**Crystals of space group I4/mmm: transverse speed of sound, Young's modulus, Poisson's ratio and maximum zone-centre phonon frequency without LO shift**

Calculations with MACE-MPA-0 in MACE 0.3.16 gave the transverse speed of sound, Young's modulus, Poisson's ratio and maximum zone-centre phonon frequency without LO shift shown here. The set covers 12 crystals of space group I4/mmm.

| crystal | transverse speed of sound (km/s) | Young's modulus (GPa) | Poisson's ratio | max. phonon at Γ, no LO shift (cm⁻¹) |
|---|---|---|---|---|
| Ti2N2O | 3.46 | 106.04 | 0.3808 | 698 |
| HfTa2C3 | 4.09 | 566.05 | 0.2252 | 640 |
| Hf2Ti2VN5 | 3.61 | 306.05 | 0.2917 | 629 |
| Sr2WO4 | 2.81 | 139.06 | 0.3071 | 575 |
| HfTi2N3 | 4.13 | 361.17 | 0.2661 | 561 |
| Ti4NbN5 | 4.95 | 368.85 | 0.2602 | 536 |
| ThCo2Si2 | 3.06 | 206.20 | 0.2716 | 360 |
| V8Au | 2.48 | 135.34 | 0.3661 | 254 |
| Ti2InCu | 2.50 | 110.83 | 0.3229 | 234 |
| FePd3 | 2.50 | 175.13 | 0.3287 | 200 |
| Ba2HfTe4 | 1.72 | 45.90 | 0.3062 | 173 |
| InAu2 | 1.07 | 45.38 | 0.4175 | 140 |

A higher Young's modulus usually goes with a higher transverse speed of sound in this table. Compare FePd3 and Ti2N2O. FePd3 has the higher Young's modulus, 175.13 GPa against 106.04 GPa. Its transverse speed of sound, 2.50 km/s, is still lower than the 3.46 km/s of Ti2N2O. Group 1: the 4 crystals that contain nitrogen, mean transverse speed of sound 4.04 km/s. Group 2: all others, mean transverse speed of sound 2.53 km/s.